This entry collects density, lattice parameter a and formation energy of 9 crystals of space group P-4 that contain sulfur. We calculated everything with PET-MAD-S 1.6, using UPET.

```
crystal,density (g/cm³),a (Å),formation energy (eV/atom)
Na3LiGa4S8,2.8,6.147,-1.160
CuBSeS,5.0,5.148,-0.332
Mg5Cd3S8,3.1,5.740,-1.361
AlCuSeS,4.2,5.447,-0.868
ZnCu2SnSe2S2,5.2,5.563,-0.535
GaCuSeS,5.0,5.467,-0.652
InCuSeS,5.3,5.653,-0.602
NaLi3Ga4S8,2.9,5.742,-1.190
TlCuSeS,6.6,5.746,-0.329
```

Roughly speaking, formation energy follows density: a higher density mostly goes with a higher formation energy. Not every pair follows it. For Mg5Cd3S8 the density is 3.1 g/cm³ and for Na3LiGa4S8 it is 2.8 g/cm³, but the formation energy of Mg5Cd3S8 (-1.361 eV/atom) is lower than that of Na3LiGa4S8 (-1.160 eV/atom).

In the series AlCuSeS -0.868 eV/atom, GaCuSeS -0.652 eV/atom, InCuSeS -0.602 eV/atom, TlCuSeS -0.329 eV/atom, one element moves down its group and the formation energy increases at every step. TlCuSeS comes out with the highest formation energy, -0.329 eV/atom. The lowest formation energy belongs to Mg5Cd3S8, at -1.361 eV/atom.

These results don't settle whether each crystal can be made. Some of them exist only on paper.